Worked example: lattice parameter b, band gap and volume per atom of crystals of space group Cm

In this example, 9 crystals of space group Cm are compared. Their lattice parameter b, band gap and volume per atom were calculated with BLYP+D3, using SIESTA.

\begin{tabular}{lrrr}
\hline
crystal & b (Å) & band gap (eV) & volume per atom (Å³) \\
\hline
AlIn3Sb4 & 4.63 & 0.000 & 35.5 \\
ZnCd2Te3 & 4.56 & 0.593 & 33.8 \\
Ga4Sb3As & 4.34 & 0.000 & 29.2 \\
AlIn3As4 & 4.30 & 0.000 & 28.4 \\
Al2GaSb2P & 4.26 & 0.791 & 27.3 \\
AlIn3P4 & 4.15 & 0.857 & 25.6 \\
Al2GaAs2P & 4.03 & 1.543 & 23.1 \\
AlIn3N4 & 3.46 & 0.350 & 14.8 \\
Al2GaPN2 & 3.40 & 0.563 & 14.0 \\
\hline
\end{tabular}

The largest lattice parameter b in the table is found for AlIn3Sb4 (4.63 Å), and the smallest lattice parameter b for Al2GaPN2 (3.40 Å). If the crystals are sorted by volume per atom, exactly the same order is obtained as when they are sorted by lattice parameter b, without a single exception. A mean lattice parameter b of 4.41 Å is found for the 3 crystals that contain antimony, and one of 3.98 Å for all the others. Calculations of this kind do not show whether all of these crystals can be made. Some of them exist only on paper.